Films that contain lead: band gap, electron affinity and ionisation energy

This table gives calculated band gap, electron affinity and ionisation energy for 17 films that contain lead. The calculations used HSE06 and were run in VASP. The crystal structures were relaxed beforehand with PBEsol.

| crystal | crystal structure | film | band gap (eV) | electron affinity (eV) | ionisation energy (eV) |
|---|---|---|---|---|---|
| PbTe(11-20) | – | 11 Å, Pb at the surface | 0.2 | 4.2 | 4.401 |
| SnPb2Te2Se(10-10) | P-3m1 | 11.5 Å | 0.7 | 4.0 | 4.637 |
| SnPbTeS(11-20) | R3m | 6.5 Å | 0.7 | 3.9 | 4.580 |
| SnPbSeS(11-20) | R3m | 10.5 Å | 0.8 | 3.8 | 4.569 |
| Pb4TeSe2S(110) | P4mm | 15.4 Å | 0.9 | 3.7 | 4.582 |
| Sn2Pb3Te3Se2(010) | Imm2 | 12.5 Å | 0.9 | 3.4 | 4.292 |
| Mg2PbSe3(001) | – | 9 Å, Mg at the surface | 0.9 | 4.6 | 5.473 |
| Pb2SeS(100) | P4/nmm | 6.4 Å | 1.0 | 3.8 | 4.714 |
| PbSe(001) | rock salt | 15.4 Å | 1.1 | 3.6 | 4.689 |
| GePbSeS(100) | Pmn2_1 | 8.1 Å | 1.4 | 3.6 | 5.050 |
| Pb3SeS2(001) | Immm | 12.7 Å | 1.5 | 3.3 | 4.817 |
| Ba2PbSe3(001) | – | 9 Å, Ba at the surface | 1.8 | 2.2 | 4.079 |
| Pb3TeSeS(100) | I4mm | 4.4 Å | 1.9 | 3.3 | 5.188 |
| CdPb3S4(11-20) | R-3m | 4.1 Å | 2.8 | 2.7 | 5.531 |
| CsPbI3(010) | Pnma | 9.5 Å | 3.5 | 2.7 | 6.197 |
| PbF2(001) | – | 8 Å, Pb at the surface | 5.7 | 1.7 | 7.356 |
| SrPbF4(001) | – | 8 Å, Sr at the surface | 5.9 | 1.4 | 7.307 |

Crystals with a larger band gap tend to have a higher ionisation energy as well. Compare Ba2PbSe3(001) and SnPb2Te2Se(10-10). The band gap is 1.8 eV for Ba2PbSe3(001) and 0.7 eV for SnPb2Te2Se(10-10), so Ba2PbSe3(001) has the larger band gap. Still, its ionisation energy of 4.079 eV is lower than the 4.637 eV of SnPb2Te2Se(10-10). Likewise, Sn2Pb3Te3Se2(010) has a larger band gap than SnPbTeS(11-20), at 0.9 eV against 0.7 eV, and still a lower ionisation energy, at 4.292 eV against 4.580 eV.